Calculated minimum direct gap and volume per atom of crystals of space group Imm2

Listed below are 8 crystals of space group Imm2 together with their minimum direct gap and volume per atom. These values were obtained from r2SCAN+D3(BJ) calculations in the unnamed plane-wave code.

```
crystal    minimum direct gap (eV)  volume per atom (Å³)
LuYIn2O6                     2.892                  13.1
AlGa2P3                      2.283                  20.1
Ga5AsP3N                     0.901                  18.4
Al5AsP3N                     1.601                  18.2
BaCaZr2O6                    4.317                  13.9
In5AsP3N                     0.253                  23.5
LuYAl2O6                     5.143                   9.9
AgNO2                        1.868                  13.0
```

In general, crystals with a larger minimum direct gap have a smaller volume per atom, although the relation is not strict. This does not hold for AlGa2P3 and Al5AsP3N. The minimum direct gap is 2.283 eV for AlGa2P3 and 1.601 eV for Al5AsP3N, whereas the volume per atom is 20.1 Å³ for AlGa2P3 and 18.2 Å³ for Al5AsP3N, so that the volume per atom of AlGa2P3 is larger.

The results for BaCaZr2O6 and AgNO2 do not follow the tendency either. BaCaZr2O6 shows the larger minimum direct gap of the two (4.317 eV compared with 1.868 eV), whereas its volume per atom, at 13.9 Å³, is larger than the value of 13.0 Å³ obtained for AgNO2. Where only one element changes, moving down a group of the periodic table, the minimum direct gap falls at each step: Al5AsP3N 1.601 eV, Ga5AsP3N 0.901 eV, In5AsP3N 0.253 eV. The minimum direct gap ranges from 0.253 eV for In5AsP3N to 5.143 eV for LuYAl2O6.